### Crystals of two elements, computed c-axis product of resistivity and mean free path, density of states near the Fermi level and c-axis Drude plasma energy

The table lists c-axis product of resistivity and mean free path, density of states near the Fermi level and c-axis Drude plasma energy for 11 crystals of two elements, calculated with PBEsol in Quantum ESPRESSO. Unlike the other columns, mean atomic mass is fixed by the formula.

| crystal | mean atomic mass (u) | c-axis product of resistivity and mean free path (×10⁻¹⁶ Ω m²) | DOS within 0.2 eV of the Fermi level (states/eV per atom) | c-axis Drude plasma energy (eV) |
|---|---|---|---|---|
| ZrBe5 (P6/mmm) | 23 | 19.0 | 0.3 | 3.52 |
| Al3Ru2 (I4/mmm) | 57 | 30.8 | 0.3 | 2.99 |
| Ti2Pd (I4/mmm) | 67 | 13.8 | 0.6 | 4.01 |
| TaB2 (I4_1/amd) | 68 | 6.6 | 0.3 | 8.45 |
| ReB2 (P6_3/mmc) | 69 | 6.2 | 0.2 | 8.44 |
| TiRu (CsCl type) | 74 | 14.6 | 0.3 | 4.95 |
| PdRu (P4/nmm) | 104 | 10.6 | 1.0 | 5.23 |
| NaBi (P4/mmm) | 116 | 35.9 | 0.4 | 3.24 |
| AlRe2 (I4/mmm) | 133 | 13.6 | 0.4 | 4.37 |
| LaTe (NiAs type) | 133 | 14.2 | 0.7 | 3.72 |
| TaRe2 (CdI2 type) | 184 | 6.8 | 0.8 | 7.71 |

C-axis Drude plasma energy ranges from 2.99 eV for Al3Ru2 to 8.45 eV for TaB2. Crystals with a higher c-axis Drude plasma energy mostly have a smaller c-axis product of resistivity and mean free path. TiRu and Ti2Pd go against this tendency. TiRu has the higher c-axis Drude plasma energy (4.95 eV against 4.01 eV), yet its c-axis product of resistivity and mean free path is larger: 14.6 ×10⁻¹⁶ Ω m² against 13.8 ×10⁻¹⁶ Ω m².